Band gap and lattice parameter a in crystals with the zinc-blende structure

Calculated with r2SCAN in VASP: band gap and lattice parameter a of 16 crystals with the zinc-blende structure.

\begin{tabular}{lrr}
\hline
crystal & band gap (eV) & a (Å) \\
\hline
ScB & 0.00 & 5.38 \\
NiGe & 0.00 & 5.27 \\
HfB & 0.00 & 5.23 \\
GaIn & 0.00 & 6.23 \\
AlNi & 0.00 & 5.31 \\
SiSe & 0.00 & 6.12 \\
BiTe & 0.00 & 7.21 \\
InSb & 0.02 & 6.56 \\
SnSe & 0.22 & 6.72 \\
TiSi & 0.34 & 5.80 \\
GaSb & 0.39 & 6.13 \\
InP & 1.04 & 5.90 \\
AgI & 1.79 & 6.57 \\
ZnS & 2.71 & 5.39 \\
CsH & 3.15 & 6.99 \\
AlN & 3.93 & 4.37 \\
\hline
\end{tabular}

In this table, lattice parameter a and band gap show no clear relation. The lattice parameter a of AlNi (5.31 Å) hardly differs from that of ZnS (5.39 Å). Their band gap, at 0.00 eV and 2.71 eV, differs a good deal.